### Computed longitudinal speed of sound and Young's modulus of selected crystals of three elements

We report calculated longitudinal speed of sound and Young's modulus for 9 crystals of three elements. Calculations used PBEsol in the unnamed plane-wave code.

```
crystal   structure  longitudinal speed of sound (km/s)  Young's modulus (GPa)
Cu2SiTe3       Imm2                               4.056                   68.3
In6As5P        P3m1                               4.119                   69.0
BeSO4           I-4                               5.576                   73.9
In3Ru2Pb       Pmma                               4.260                  135.3
CuPd2Sn      P4/mmm                               4.670                  144.8
CaRu4Sn6      I-42m                               4.858                  145.1
V6SiSn         Pm-3                               6.342                  175.2
AlFe2Sn        R-3m                               6.162                  244.8
IrGeP        Pmn2_1                               5.763                  296.7
```

In most cases the Young's modulus is higher where the longitudinal speed of sound is higher. BeSO4 deviates from this trend: its longitudinal speed of sound (5.576 km/s) exceeds that of CuPd2Sn (4.670 km/s), yet its Young's modulus (73.9 GPa) is lower than that of CuPd2Sn (144.8 GPa). Another exception concerns V6SiSn and IrGeP. Although V6SiSn has the higher longitudinal speed of sound of the two (6.342 km/s against 5.763 km/s), the Young's modulus of V6SiSn is lower (175.2 GPa against 296.7 GPa).